## Poisson's ratio, maximum zone-centre phonon frequency without LO shift and Debye temperature for a set of crystals of space group Pmm2 that contain silicon

The Poisson's ratio, maximum zone-centre phonon frequency without LO shift and Debye temperature listed here for 18 crystals of space group Pmm2 that contain silicon are calculated values (PET-OMAD-S, UPET).

| crystal | Poisson's ratio | max. phonon at Γ, no LO shift (cm⁻¹) | elastic Debye temperature (K) |
|---|---|---|---|
| Si2Ge3Sn3 | 0.2940 | 347.1 | 258.4 |
| Si3Ge4Pb | 0.2838 | 390.5 | 291.0 |
| Si5Ge6Pb | 0.2717 | 392.5 | 324.4 |
| ZrNbSiGe | 0.3507 | 395.1 | 325.6 |
| Ti3MoSi2Ge2 | 0.3074 | 404.5 | 434.8 |
| Ti3WSi2Ge2 | 0.3042 | 405.8 | 407.1 |
| TaNbSiGe | 0.3514 | 412.3 | 317.2 |
| TiTa2WSi4 | 0.3657 | 420.8 | 319.9 |
| TiTa2MoSi4 | 0.3616 | 426.8 | 341.1 |
| NbWSiGe | 0.3464 | 431.1 | 327.6 |
| TiTa2VSi4 | 0.3438 | 432.5 | 372.3 |
| ZrTiMo2Si4 | 0.3086 | 434.5 | 446.1 |
| Si5Sn3 | 0.3043 | 439.1 | 301.1 |
| Ti2WMoSi4 | 0.3378 | 446.5 | 415.0 |
| Ti3NbSi8 | 0.2187 | 456.4 | 626.7 |
| Ti3VSi8 | 0.2200 | 469.5 | 654.3 |
| Si11Ge | 0.2583 | 501.0 | 528.9 |
| WMoSiC | 0.3492 | 575.2 | 404.9 |

Crystals with a higher Debye temperature tend to have a higher maximum zone-centre phonon frequency without LO shift. Not every pair fits. Although the Debye temperature of Ti3MoSi2Ge2 is higher than that of Si5Sn3 (434.8 K, 301.1 K), its maximum zone-centre phonon frequency without LO shift, 404.5 cm⁻¹, is lower than the 439.1 cm⁻¹ of Si5Sn3. Close in Debye temperature (407.1 K, 404.9 K), Ti3WSi2Ge2 and WMoSiC are clearly apart in maximum zone-centre phonon frequency without LO shift (405.8 cm⁻¹, 575.2 cm⁻¹).